Calculated formation energy, maximum zone-centre phonon frequency without LO shift, volume per atom and minimum optical phonon frequency for crystals of space group Pmm2 that contain phosphorus

The table lists formation energy, maximum zone-centre phonon frequency without LO shift, volume per atom and minimum optical phonon frequency for 13 crystals of space group Pmm2 that contain phosphorus. All values were calculated with PBEsol in VASP 6.6.1.

```
crystal,formation energy (eV/atom),"max. phonon at Γ, no LO shift (cm⁻¹)",volume per atom (Å³),min. optical phonon at Γ (cm⁻¹)
Nb2AsP,-0.9164,382.27,16.35,82
Al2GaBP4,-0.3219,631.28,17.95,98
Al2GaInP4,-0.4283,431.47,21.47,71
AlGa5As4P2,-0.3537,390.49,21.82,56
GaSb3As3P,0.0101,290.98,23.45,48
ScAlAsP,-0.6123,366.43,24.08,76
In4SbP2N,-0.0138,478.87,24.29,38
GaTlAsP,-0.0491,311.19,24.75,48
AlTlAsP,-0.1312,399.17,24.78,58
GaIn5SbP5,-0.1705,326.82,25.83,34
In4BiSbP2,-0.0394,285.79,30.44,28
SrCaPI,-1.1445,297.36,41.38,31
BaPbPBr,-0.7807,263.05,42.56,-36
```

Al2GaBP4 has the highest maximum zone-centre phonon frequency without LO shift in the table, 631.28 cm⁻¹. BaPbPBr has the lowest maximum zone-centre phonon frequency without LO shift, 263.05 cm⁻¹. Maximum zone-centre phonon frequency without LO shift and minimum optical phonon frequency go together, as a rule. A higher maximum zone-centre phonon frequency without LO shift mostly comes with a higher minimum optical phonon frequency. Exceptions exist. Take In4SbP2N: its maximum zone-centre phonon frequency without LO shift, 478.87 cm⁻¹, is higher than that of ScAlAsP, 366.43 cm⁻¹. Yet its minimum optical phonon frequency, 38 cm⁻¹, is lower than that of ScAlAsP, 76 cm⁻¹.

Read negative frequencies as imaginary ones. Any imaginary mode shows that this form of the structure is not stable. A calculation like this says nothing about synthesis. Some of these crystals exist only on paper.